Minimum optical phonon frequency, bulk modulus and shear modulus of crystals of space group Cm

For 15 crystals of space group Cm, the minimum optical phonon frequency, bulk modulus and shear modulus given below were obtained from MACE-MPA-0 calculations performed with MACE.

```json
[
  {"crystal": "HfTi3VN5", "min. optical phonon at Γ (cm⁻¹)": 121.6, "bulk modulus (GPa)": 243.94, "shear modulus (GPa)": 136.3},
  {"crystal": "In3Au2PdSn6", "min. optical phonon at Γ (cm⁻¹)": 17.2, "bulk modulus (GPa)": 46.30, "shear modulus (GPa)": 7.9},
  {"crystal": "Zr2Sn2SeS7", "min. optical phonon at Γ (cm⁻¹)": 48.2, "bulk modulus (GPa)": 36.46, "shear modulus (GPa)": 20.8},
  {"crystal": "MgSn5O6", "min. optical phonon at Γ (cm⁻¹)": 42.6, "bulk modulus (GPa)": 40.53, "shear modulus (GPa)": 13.0},
  {"crystal": "AlGa7As7P", "min. optical phonon at Γ (cm⁻¹)": 51.2, "bulk modulus (GPa)": 71.59, "shear modulus (GPa)": 34.4},
  {"crystal": "Al4As2PN", "min. optical phonon at Γ (cm⁻¹)": 84.0, "bulk modulus (GPa)": 89.17, "shear modulus (GPa)": 31.1},
  {"crystal": "AlGa5P4N2", "min. optical phonon at Γ (cm⁻¹)": 83.3, "bulk modulus (GPa)": 76.64, "shear modulus (GPa)": 38.1},
  {"crystal": "GaB5P6", "min. optical phonon at Γ (cm⁻¹)": 88.9, "bulk modulus (GPa)": 128.46, "shear modulus (GPa)": 73.9},
  {"crystal": "Si3Ge2Sn3C4", "min. optical phonon at Γ (cm⁻¹)": 72.5, "bulk modulus (GPa)": 98.88, "shear modulus (GPa)": 33.5},
  {"crystal": "Al3GaIn2Sb6", "min. optical phonon at Γ (cm⁻¹)": 39.2, "bulk modulus (GPa)": 46.83, "shear modulus (GPa)": 22.1},
  {"crystal": "Sc3Zn2InO8", "min. optical phonon at Γ (cm⁻¹)": 82.0, "bulk modulus (GPa)": 139.62, "shear modulus (GPa)": 51.2},
  {"crystal": "MnFe5Ge2Sn2", "min. optical phonon at Γ (cm⁻¹)": 75.9, "bulk modulus (GPa)": 81.67, "shear modulus (GPa)": 47.0},
  {"crystal": "Zr4Hf2C3N3", "min. optical phonon at Γ (cm⁻¹)": 105.1, "bulk modulus (GPa)": 268.09, "shear modulus (GPa)": 183.4},
  {"crystal": "GaIn4Sb4As", "min. optical phonon at Γ (cm⁻¹)": 41.0, "bulk modulus (GPa)": 43.22, "shear modulus (GPa)": 19.1},
  {"crystal": "Al4In2As5P", "min. optical phonon at Γ (cm⁻¹)": 52.7, "bulk modulus (GPa)": 70.57, "shear modulus (GPa)": 30.2}
]
```

The data suggest that the shear modulus is generally higher in crystals whose bulk modulus is higher. One departure from the trend involves In3Au2PdSn6 and Zr2Sn2SeS7: In3Au2PdSn6 has the higher bulk modulus of the two (46.30 GPa versus 36.46 GPa) but the lower shear modulus (7.9 GPa versus 20.8 GPa).

The trend is also broken by Al4As2PN relative to AlGa7As7P: despite a higher bulk modulus (89.17 GPa versus 71.59 GPa), Al4As2PN shows a shear modulus of 31.1 GPa, which is lower than the 34.4 GPa of AlGa7As7P. Separating the 4 crystals that contain nitrogen from the others gives mean values of the shear modulus of 97.2 GPa and 32.1 GPa, respectively. The highest shear modulus in the table is that of Zr4Hf2C3N3, at 183.4 GPa, whereas In3Au2PdSn6, at 7.9 GPa, has the lowest.